**Table of ionisation energy, electron affinity and minimum direct gap for sheets that contain selenium**

The table lists the ionisation energy, electron affinity and minimum direct gap of 7 sheets that contain selenium, which we calculate with RPBE+D3 in VASP. All structures have already been relaxed with PBE+D3(BJ), and we use them as they are.

<table>
<tr><th>crystal</th><th>form</th><th>ionisation energy (eV)</th><th>electron affinity (eV)</th><th>minimum direct gap (eV)</th></tr>
<tr><td>InSe</td><td>3 layers</td><td>5.41</td><td>4.487</td><td>0.974</td></tr>
<tr><td>SnSeS</td><td>3 layers</td><td>6.07</td><td>5.092</td><td>1.094</td></tr>
<tr><td>Ga2SeS</td><td>4 layers</td><td>5.26</td><td>3.749</td><td>1.520</td></tr>
<tr><td>BiSb3Te4Se2</td><td>single layer</td><td>4.90</td><td>4.149</td><td>1.023</td></tr>
<tr><td>Sn2SeS3</td><td>3 layers</td><td>6.34</td><td>5.081</td><td>1.306</td></tr>
<tr><td>Sn2Se3S</td><td>2 layers</td><td>5.96</td><td>5.171</td><td>0.900</td></tr>
<tr><td>As2Se3</td><td>single layer</td><td>5.04</td><td>4.218</td><td>0.957</td></tr>
</table>

Sorting the rows by ionisation energy shows that the electron affinity mostly grows along with it, so a higher ionisation energy tends to mean a larger electron affinity. Sn2SeS3 and Sn2Se3S go against this tendency: Sn2SeS3 has the higher ionisation energy (6.34 eV against 5.96 eV), yet its electron affinity is smaller, 5.081 eV against 5.171 eV. The electron affinity ranges from 3.749 eV for Ga2SeS to 5.171 eV for Sn2Se3S.